# Computed values of Fermi velocity and mean nearest-neighbour distance for crystals that contain lead

My calculations with LDA in Quantum ESPRESSO 7.5 gave the Fermi velocity and mean nearest-neighbour distance of the 9 crystals that contain lead shown in the table.

| crystal | structure | mean Fermi velocity (×10⁵ m/s) | mean nearest-neighbour distance (Å) |
|---|---|---|---|
| LiPb | CsCl type | 14.17 | 2.991 |
| Hg2Pb | P6/mmm | 11.44 | 3.036 |
| CdCu2Pb | Heusler | 11.22 | 2.793 |
| Li2CdPb | Heusler | 10.79 | 2.861 |
| GePb | R-3m | 10.45 | 2.682 |
| InCuPb2 | P4/mmm | 10.03 | 3.146 |
| SnPbBi2 | R3m | 9.94 | 3.131 |
| Al2Pb | antifluorite | 9.03 | 2.921 |
| GePbC2 | P3m1 | 5.31 | 2.026 |

The Fermi velocity ranges from 5.31 ×10⁵ m/s for GePbC2 to 14.17 ×10⁵ m/s for LiPb. The Fermi velocity and the mean nearest-neighbour distance do not seem to be related in any clear way here.